The table holds density and volume per atom for 9 crystals of two elements. The values come from PBE calculations run in VASP 6.6.1. The mean atomic mass is not a calculated result. It follows from the formula.

| crystal | structure | density (g/cm³) | mean atomic mass (u) | volume per atom (Å³) |
|---|---|---|---|---|
| KY3 | P6_3/mmc | 3.28 | 76.45 | 38.73 |
| SrBe | WC type | 2.58 | 48.32 | 31.16 |
| Ga6Si | Pm-3m | 3.41 | 63.77 | 31.02 |
| Lu3F2 | P6/mmm | 6.86 | 112.58 | 27.27 |
| MgS | Cc | 2.03 | 28.18 | 23.06 |
| TiTa | P4/nmm | 10.67 | 114.41 | 17.80 |
| GdB | CsCl type | 8.17 | 84.03 | 17.08 |
| NdO | WC type | 8.09 | 80.12 | 16.45 |
| WP | CsCl type | 12.98 | 107.41 | 13.74 |

On the whole, sorting by mean atomic mass also sorts by density, with some departures. The tendency fails for Lu3F2 and GdB. Although Lu3F2 has the higher mean atomic mass (112.58 u against 84.03 u), its density is lower (6.86 g/cm³ against 8.17 g/cm³). Although the atoms of Lu3F2 are heavier, it is less dense than GdB, since each atom occupies more volume, 27.27 Å³ against 17.08 Å³. Density ranges from 2.03 g/cm³ for MgS to 12.98 g/cm³ for WP.